**Mean nearest-neighbour distance and surface energy of films with (100) faces**

Here are 12 films with (100) faces, each with its mean nearest-neighbour distance and surface energy. The numbers come from calculations with PET-OMat-S, run in UPET 0.3.1.

```
crystal	crystal structure	film	mean nearest-neighbour distance (Å)	surface energy (J/m²)
CoSbS(100)	Pmn2_1	7.2 Å	2.2503	0.946
YIr2Si2(100)	I4/mmm	8.0 Å	2.5119	1.981
MnP(100)	Pnma	10.4 Å	2.2803	2.282
TaGa3(100)	I4/mmm	9.5 Å	2.7140	1.421
Al2B3N5(100)	C2	9.4 Å	1.5716	2.153
Si5Ge4C(100)	Imm2	7.5 Å	2.2035	0.985
NiSi(100)	Pnma	10.2 Å	2.2853	1.969
Nb3V(100)	Pmma	9.6 Å	2.6420	2.167
MoSiGe(100)	I4mm	4.9 Å	2.4920	1.986
ZrHfC(100)	Pmn2_1	8.3 Å	2.2031	2.292
TiWO5(100)	Pmn2_1	7.6 Å	1.8212	0.500
Al3In(100)	I4/mmm	4.2 Å	2.9185	0.570
```

Of all the crystals here, ZrHfC(100) has the highest surface energy, at 2.292 J/m². TiWO5(100) has the lowest, at 0.500 J/m². The surface energy and the mean nearest-neighbour distance do not follow each other in any obvious way. The surface energy of Al2B3N5(100) is 2.153 J/m², and that of Nb3V(100) is 2.167 J/m². These are nearly the same. The mean nearest-neighbour distance, 1.5716 Å against 2.6420 Å, is clearly not.